This table lists lattice parameter a and density for 7 crystals of space group P2, all calculated with LAK in VASP.

```
crystal    a (Å)  density (g/cm³)
WMoSi4      4.60             8.07
HfTiWSi6    4.78             7.34
TaNbIn2O8   4.90             6.99
GeSn3O8     4.66             6.80
NbIn2SbO8   4.89             6.36
ZrTiWSi6    4.80             6.15
SnSiO4      5.79             4.13
```

The largest lattice parameter a in the table belongs to SnSiO4, at 5.79 Å, and the smallest to WMoSi4, at 4.60 Å. Crystals with a higher density mostly have a smaller lattice parameter a. One exception is TaNbIn2O8 against ZrTiWSi6: TaNbIn2O8 has the higher density (6.99 g/cm³ versus 6.15 g/cm³), but its lattice parameter a is larger, 4.90 Å versus 4.80 Å.